The table lists the maximum shift of a host atom, defect formation energy and outward shift of the neighbours of 6 palladium vacancies in crystals that contain sulfur, calculated with PBEsol in VASP.

```
crystal	crystal structure	defect	max. shift of a host atom (Å)	defect formation energy (eV)	mean outward shift of neighbours (Å)
PdS	NiAs type	Pd vacancy, +2% biaxial strain in the (0001) plane, cell of 35 atoms	0.152	0.341	0.0
PdS2	–	Pd vacancy, sheet, cell of 23 atoms	0.224	1.587	-0.1
PdSeS	P2_1/c	Pd vacancy (next to 4 S), cell of 23 atoms	0.270	1.431	0.1
Pd3Pb2S2	R-3m	Pd vacancy, cell of 27 atoms	0.351	0.594	-0.2
Pd3Bi2S2	R-3m	Pd vacancy, cell of 27 atoms	0.443	0.214	-0.2
PdPtS4	–	Pd vacancy, sheet, cell of 35 atoms	0.615	2.825	-0.2
```

Across the table, the maximum shift of a host atom mostly decreased where the outward shift of the neighbours increased. Against this tendency, the outward shift of the neighbours of the Pd vacancy in PdSeS (0.1 Å) exceeded that of the Pd vacancy in PdS (0.0 Å), while the maximum shift of a host atom of the Pd vacancy in PdSeS, at 0.270 Å, was larger than that of the Pd vacancy in PdS, at 0.152 Å. The largest maximum shift of a host atom in the table was found for the Pd vacancy in PdPtS4, at 0.615 Å, and the smallest for the Pd vacancy in PdS, at 0.152 Å.

Defect energies were computed for neutral defects, taking the pure elements as the reservoir for exchanged atoms.